The net spin moment per atom, density and mean nearest-neighbour distance of 16 crystals that contain manganese were obtained from optB86b-vdW calculations run in VASP, and the results are tabulated here. Unlike the other columns, the mean atomic mass followed directly from the chemical formula.

| crystal | net moment per atom (μB) | density (g/cm³) | mean atomic mass (u) | mean nearest-neighbour distance (Å) |
|---|---|---|---|---|
| Mn3CdTe4 (P-3m1) | 0.608 | 6.72 | 98.45 | 2.8775 |
| MnAl (CsCl type) | 0.929 | 5.43 | 40.96 | 2.5347 |
| MnGaPt (P6_3/mmc) | 1.140 | 12.21 | 106.58 | 2.5598 |
| Mn2CoPt (P4/mmm) | 0.726 | 12.73 | 90.97 | 2.5457 |
| Mn2Ni (P4/nmm) | 0.322 | 8.84 | 56.19 | 2.4396 |
| MnFeNi2Ge2 (P-6m2) | 0.807 | 8.47 | 62.24 | 2.4103 |
| MnPtSb (half-Heusler) | 1.337 | 10.42 | 123.93 | 2.6798 |
| MnPdSb (half-Heusler) | 1.351 | 8.01 | 94.37 | 2.6711 |
| MnCuSb (half-Heusler) | 1.415 | 7.27 | 80.08 | 2.6121 |
| MnCo (CsCl type) | 2.003 | 8.38 | 56.94 | 2.4473 |
| MnFeNi2Ge2 (P-3m1) | 0.814 | 8.48 | 62.24 | 2.4205 |
| Mn3Pt (Cu3Au type) | 0.477 | 12.66 | 89.97 | 2.5558 |
| KMnCu3S4 (P-43m) | 0.333 | 3.65 | 45.88 | 2.3163 |
| MnNiGe (P6_3/mmc) | 0.921 | 8.31 | 62.09 | 2.4317 |
| Mn3GaCo3Ge (P4mm) | 1.197 | 8.61 | 60.50 | 2.4501 |
| MnPd (P4/mmm) | 0.000 | 9.41 | 80.68 | 2.6871 |

In most cases, a higher mean atomic mass went with a larger mean nearest-neighbour distance. One counterexample was MnFeNi2Ge2 (P-6m2), whose mean atomic mass of 62.24 u was higher than that of MnAl, at 40.96 u. Its mean nearest-neighbour distance, 2.4103 Å, was nevertheless smaller than the 2.5347 Å found for MnAl. No crystal in the table had a mean nearest-neighbour distance above that of Mn3CdTe4, which was 2.8775 Å, or below that of KMnCu3S4, which was 2.3163 Å.

Some of these crystals exist only on paper, and calculations of this kind could not show whether all of them can be made.